**Defect formation energy and maximum shift of a host atom, point defects in crystals that contain sodium**

Below are defect formation energy and maximum shift of a host atom of 9 point defects in crystals that contain sodium. All values were calculated with SevenNet-0 in SevenNet 0.13.0.

| crystal | crystal structure | defect | defect formation energy (eV) | max. shift of a host atom (Å) |
|---|---|---|---|---|
| Ba2NaTa3O9 | P-3m1 | Ta interstitial, cell of 31 atoms | 6.0 | 1.101 |
| Na4AuPd3Pb4 | C222 | Na vacancy, cell of 23 atoms | 0.7 | 0.511 |
| Na5AgF6 | P2/m | F vacancy (site 3 of 4), cell of 23 atoms | 4.4 | 0.194 |
| Na6BrCl5 | Cmmm | Na vacancy (site 3 of 4), cell of 23 atoms | 3.5 | 0.192 |
| NaLaSeO | R3m | Se vacancy, cell of 27 atoms | 2.8 | 0.183 |
| NaCrSe2 | R-3m | Cr vacancy, cell of 27 atoms | 2.3 | 0.152 |
| Na4Li2MnCl8 | I4/mmm | Li-on-Na antisite, cell of 30 atoms | 0.0 | 0.120 |
| Na2AuSn | F-43m | Au vacancy, cell of 31 atoms | 1.3 | 0.120 |
| Na6BrClO2 | Fm-3m | Br-on-Cl antisite, cell of 40 atoms | 0.3 | 0.020 |

A larger maximum shift of a host atom generally goes with a higher defect formation energy here, though not in every case. One exception: the maximum shift of a host atom of the Na vacancy in Na4AuPd3Pb4 is larger than that of the Se vacancy in NaLaSeO, 0.511 Å against 0.183 Å, yet its defect formation energy, 0.7 eV, is lower than 2.8 eV. Defect formation energy spans from 0.0 eV for the Li-on-Na antisite in Na4Li2MnCl8 to 6.0 eV for the Ta interstitial in Ba2NaTa3O9. Neutral defects only. Energies assume exchange of atoms with the pure elements.